# The band gap and mean nearest-neighbour distance of films with (001) faces

Calculations with r2SCAN+D3(BJ)-ATM in the unnamed plane-wave code provide the band gap and mean nearest-neighbour distance of 12 films with (001) faces, which are set out in the table below.

```
crystal       crystal structure    film  band gap (eV)  mean nearest-neighbour distance (Å)
PdGe(001)                  Pnma   9.3 Å           0.00                                2.488
RuSi(001)                 P2_13  21.3 Å           0.00                                2.381
BeAu(001)                 P2_13   7.0 Å           0.00                                2.357
ScN(001)              rock salt  15.8 Å           0.31                                2.209
LaBiO4(001)                C2/c   8.3 Å           1.19                                2.127
LaScO3(001)                Pnma   5.6 Å           3.94                                2.094
Mg4VO5(001)                I4/m   6.4 Å           0.37                                2.084
Li2TiF6(001)           P4_2/mnm  18.1 Å           5.14                                1.888
NbGaO4(001)                P2/c   7.4 Å           3.09                                1.887
ThGeO4(001)              I4_1/a   5.7 Å           4.43                                1.857
ScVO4(001)               I4_1/a  10.6 Å           2.78                                1.784
SiO2(001)              P4_2/mnm   4.0 Å           2.87                                1.649
```

In most cases, a crystal whose band gap is larger than that of another has the smaller mean nearest-neighbour distance of the two, though some pairs depart from this pattern. The comparison between Li2TiF6(001) and SiO2(001) does not fit this picture. The band gap of Li2TiF6(001) is 5.14 eV, larger than the 2.87 eV of SiO2(001), but the mean nearest-neighbour distance of Li2TiF6(001) is larger, at 1.888 Å compared with 1.649 Å.